## A table of band gap, formation energy and effective hole mass for crystals that contain oxygen

For this table we took 9 crystals that contain oxygen and ran r2SCAN calculations in VASP 6.6.1 to get their band gap, formation energy and effective hole mass.

| crystal | band gap (eV) | formation energy (eV/atom) | hole mass (mₑ) |
|---|---|---|---|
| LiAg7O4 (R-3m) | 0.7 | −0.390 | 0.5 |
| LuHfNO2 (Pmma) | 1.5 | −2.750 | 0.5 |
| Li2TaNbO6 (P4/m) | 2.5 | −2.807 | 1.7 |
| Ta2ZnO6 (P4_2/mnm) | 3.4 | −2.812 | 1.9 |
| Zr2Si2SO7 (Cm) | 3.3 | −3.048 | 1.6 |
| CaLi2Ta2O7 (I4/mmm) | 2.6 | −3.053 | 1.6 |
| ZrSiO4 (P2_12_12) | 3.6 | −3.123 | 1.6 |
| BaHfTi2O7 (Imma) | 3.0 | −3.371 | 0.7 |
| NaLaZr2O6 (Amm2) | 3.9 | −3.488 | 1.5 |

There was a rough trend the other way round: a larger band gap tended to come with a lower formation energy. An exception we marked was Ta2ZnO6. Its band gap of 3.4 eV was larger than the 2.6 eV of CaLi2Ta2O7, but its formation energy of −2.812 eV/atom came out higher than the −3.053 eV/atom of CaLi2Ta2O7.